Here we give the maximum zone-centre phonon frequency without LO shift and net spin moment per atom for 7 crystals of two elements. These are calculated values, obtained with vdW-DF-cx in SIESTA 5.4.2. Unlike the other columns, the mean atomic mass comes from the formula alone, not from the calculations.

| crystal | structure | mean atomic mass (u) | max. phonon at Γ, no LO shift (cm⁻¹) | net moment per atom (μB) |
|---|---|---|---|---|
| CoNi | P4/mmm | 58.8 | 317 | 1.14 |
| FeRu | CsCl type | 78.5 | 150 | 1.46 |
| Ni3Pt | Cu3Au type | 92.8 | 289 | 0.58 |
| CoCl2 | CdI2 type | 43.3 | 268 | 1.00 |
| CoRu | CsCl type | 80.0 | 211 | 0.77 |
| Co2Ag | CdI2 type | 75.2 | 290 | 1.10 |
| TiCo | CsCl type | 53.4 | 240 | 0.30 |

At the two ends of the net spin moment per atom range stand FeRu, at the top with 1.46 μB, and TiCo, at the bottom with 0.30 μB. We see no consistent pattern linking maximum zone-centre phonon frequency without LO shift to net spin moment per atom among these crystals. Although the maximum zone-centre phonon frequency without LO shift of Ni3Pt (289 cm⁻¹) is close to that of Co2Ag (290 cm⁻¹), their net spin moment per atom differs clearly, at 0.58 μB and 1.10 μB.